## The elastic constant C12, transverse speed of sound and elastic constant C33 of crystals of two elements

In the table, 12 crystals of two elements appear with their elastic constant C12, transverse speed of sound and elastic constant C33. Each value was calculated with EAM in LAMMPS 22 Jul 2025.

```
crystal           C12 (GPa)  transverse speed of sound (km/s)  C33 (GPa)
Ag6Au7 (R-3m)        110.10                               1.3     182.82
Cu2Pb (I4/mmm)        72.23                               1.5     106.03
Co3Cu5 (P-6m2)       150.29                               1.5     282.09
AgPt (NiAs type)     188.89                               1.8     190.25
NiPt (P4/mmm)        155.00                               1.8     239.73
Ag2Pd7 (P-31m)       143.45                               1.9     249.14
AlPd7 (I4/mmm)       151.39                               2.0     202.81
CoAg (P4/nmm)         82.19                               2.2     150.99
CoAg (NiAs type)     129.33                               2.3     231.65
Ni3Pd (P-6m2)        124.67                               2.4     228.06
FeCo4 (I4/mmm)        73.85                               2.5     185.14
CoCu3 (I4/mmm)       109.98                               2.5     164.86
```

The highest elastic constant C12 in the table belonged to AgPt, at 188.89 GPa, while Cu2Pb had the lowest elastic constant C12, at 72.23 GPa. When the crystals were compared by elastic constant C33 and by elastic constant C12, a higher elastic constant C33 was mostly matched by a higher elastic constant C12. For Ag2Pd7 compared with AgPt, the tendency was reversed. The elastic constant C33 was 249.14 GPa against 190.25 GPa, while the elastic constant C12 was 143.45 GPa against 188.89 GPa, so Ag2Pd7 had the higher elastic constant C33 and still the lower elastic constant C12.